This table holds calculated densities of states near the Fermi level for 11 crystals that contain germanium. The calculations used LDA as implemented in GPAW. The structures used here were first relaxed with r2SCAN. The mean atomic mass requires no calculation beyond the formula.

\begin{tabular}{lrrr}
\hline
crystal & structure & mean atomic mass (u) & DOS within 0.2 eV of the Fermi level (states/eV per atom) \\
\hline
PtGe & Pnma & 134 & 0.259 \\
LaIrGe3 & I4mm & 110 & 0.314 \\
ZrTaSiGe & Pmm2 & 93 & 0.440 \\
W2Si3Ge & Cm & 87 & 0.116 \\
Cu2HgGeTeSeS2 & Cm & 84 & 0.087 \\
Ge5Sn & I-4m2 & 80 & 0.056 \\
MnCo2Ge & Heusler & 61 & 0.349 \\
Ge3SnS4 & Pmmm & 58 & 0.026 \\
Ti3MoSi3Ge & Pmm2 & 50 & 0.601 \\
Si3Ge4C & P3m1 & 48 & 0.098 \\
V2Si3Ge & Amm2 & 43 & 0.423 \\
\hline
\end{tabular}

Range of the density of states near the Fermi level: from 0.026 states/eV per atom for Ge3SnS4 to 0.601 states/eV per atom for Ti3MoSi3Ge. Sorting by the mean atomic mass gives no recognizable order in the density of states near the Fermi level.